## Maximum atomic spin moment and maximum gap near the Fermi level for a set of point defects in crystals that contain sulfur

The values in the table come from HSE06 calculations in VASP and give the maximum atomic spin moment and maximum gap near the Fermi level of 7 point defects in crystals that contain sulfur. The crystal structures come from an earlier relaxation with rVV10.

| crystal | crystal structure | defect | max. spin moment of an atom (μB) | max. gap near the Fermi level (eV) |
|---|---|---|---|---|
| CoC2S2N2 | C2/m | Co vacancy, cell of 27 atoms | 0.73 | 0.88 |
| SnPS3 | Pc | P-on-S antisite (site 1 of 6), cell of 40 atoms | 0.22 | 1.69 |
| WMoTe2S2 | P-6m2 | H interstitial, cell of 25 atoms | 0.24 | 0.47 |
| S | P3_2 | far pair of Co dopants, cell of 27 atoms | 1.77 | 0.64 |
| PtSnS4 | P-3m1 | Sb-doped, cell of 24 atoms | 0.11 | 0.99 |
| Sn2SeS | Pmn2_1 | 12.5% Al | 0.17 | 0.70 |
| CdPbSeS | R3m | Pb vacancy, cell of 27 atoms | 0.35 | 1.71 |

Across the table, the maximum gap near the Fermi level gives no clear indication of the maximum atomic spin moment. The maximum gap near the Fermi level is largest for the Pb vacancy in CdPbSeS, at 1.71 eV, and smallest for the H interstitial in WMoTe2S2, at 0.47 eV.